### Worked example: minimum direct gap, elastic constant C33 and Young's modulus of crystals that contain sulfur

Using tblite 0.8.0 at the GFN1-xTB level, we computed the minimum direct gap, elastic constant C33 and Young's modulus of 8 crystals that contain sulfur. The table collects these results.

<table>
<tr><th>crystal</th><th>structure</th><th>minimum direct gap (eV)</th><th>C33 (GPa)</th><th>Young's modulus (GPa)</th></tr>
<tr><td>WS2</td><td>R3m</td><td>2.2</td><td>76</td><td>95.93</td></tr>
<tr><td>WS2</td><td>P6_3/mmc</td><td>2.2</td><td>82</td><td>92.52</td></tr>
<tr><td>WSeS</td><td>R3m</td><td>2.1</td><td>82</td><td>108.57</td></tr>
<tr><td>WSeS</td><td>P6_3mc</td><td>2.1</td><td>88</td><td>97.42</td></tr>
<tr><td>W2Mo2SeS7</td><td>P3m1</td><td>1.3</td><td>83</td><td>77.25</td></tr>
<tr><td>W2Mo2TeS7</td><td>P3m1</td><td>0.7</td><td>103</td><td>92.55</td></tr>
<tr><td>HfW3Se4S4</td><td>P-6m2</td><td>0.6</td><td>79</td><td>73.98</td></tr>
<tr><td>HfW3S8</td><td>P-6m2</td><td>0.5</td><td>77</td><td>73.06</td></tr>
</table>

Crystals with a larger minimum direct gap mostly have a higher Young's modulus as well, although this is a tendency rather than a strict rule. Compare WS2 (R3m) with WSeS (R3m). Although WS2 (R3m) has the larger minimum direct gap of the two (2.2 eV against 2.1 eV), its Young's modulus of 95.93 GPa is lower than the 108.57 GPa of WSeS (R3m). One more exception: the minimum direct gap is larger for WS2 (P6_3/mmc) (2.2 eV) than for WSeS (P6_3mc) (2.1 eV), but the Young's modulus of WS2 (P6_3/mmc), 92.52 GPa, is lower than the 97.42 GPa found for WSeS (P6_3mc).